Arsenic vacancies: defect formation energy, maximum gap near the Fermi level and outward shift of the neighbours

What this table holds is the defect formation energy, maximum gap near the Fermi level and outward shift of the neighbours of 16 arsenic vacancies. None of it is measured: every value comes from PBEsol calculations run in VASP.

```
crystal     crystal structure                                                                   defect  defect formation energy (eV)  max. gap near the Fermi level (eV)  mean outward shift of neighbours (Å)
Al5As3P2                   Cm                               As vacancy (site 1 of 3), cell of 29 atoms                           3.9                                0.64                                 −0.29
Al2AsP                     Cm  As vacancy, −3.6% biaxial strain in the (11-20) plane, cell of 35 atoms                           3.1                                0.60                                 −0.36
Sb3AsSe3                  R3m                                             As vacancy, cell of 27 atoms                           1.3                                0.32                                 −0.18
Al3In2As5                Imm2                              As vacancy (next to 4 Al), cell of 29 atoms                           3.9                                0.25                                 −0.17
Al3InAs3N                  Cm                               As vacancy (site 1 of 2), cell of 31 atoms                           2.2                                0.21                                  0.10
GaInAs2                   R3m                     As vacancy (next to 1 Ga and 3 In), cell of 27 atoms                           1.8                                0.42                                 −0.25
AlGa5As3P3               Pmm2                               As vacancy (site 3 of 3), cell of 23 atoms                           2.8                                0.25                                 −0.18
Al4AsP3                    Cm                                             As vacancy, cell of 31 atoms                           3.8                                0.99                                 −0.26
ScAsO4               I4_1/amd                                             As vacancy, cell of 35 atoms                           7.8                                1.40                                 −0.48
GaIn3As2P2                 Pm                     As vacancy (next to 1 Ga and 3 In), cell of 31 atoms                           1.8                                0.46                                 −0.18
AlAs              zinc blende                                             As vacancy, cell of 31 atoms                           4.1                                1.03                                 −0.26
Al5As2P3                  R3m                               As vacancy (site 2 of 2), cell of 29 atoms                           3.6                                0.63                                 −0.31
Ga3AsP2                 P-4m2                                             As vacancy, cell of 23 atoms                           2.9                                0.24                                 −0.21
In4AsP3                 I-42m                                             As vacancy, cell of 31 atoms                           2.5                                0.40                                 −0.25
AlGa2AsP2                P3m1                                             As vacancy, cell of 23 atoms                           3.0                                0.31                                 −0.21
Al5SbAs4                I-4m2                               As vacancy (site 2 of 2), cell of 29 atoms                           4.0                                0.36                                 −0.28
```

If you run down the column, the As vacancy in Al3InAs3N has the largest outward shift of the neighbours at 0.10 Å, and the As vacancy in ScAsO4 has the smallest at −0.48 Å. Looking across the table, a larger outward shift of the neighbours tends to come with a smaller maximum gap near the Fermi level. Compare the As vacancy in AlAs with the As vacancy in Al2AsP. The outward shift of the neighbours is larger for the As vacancy in AlAs (−0.26 Å against −0.36 Å), but the maximum gap near the Fermi level of the As vacancy in AlAs is larger (1.03 eV against 0.60 eV). The 5 crystals that contain indium have a mean outward shift of the neighbours of −0.15 Å, while the others average −0.27 Å. Here the defects carry no charge, and their energies assume atoms are exchanged with the pure elements.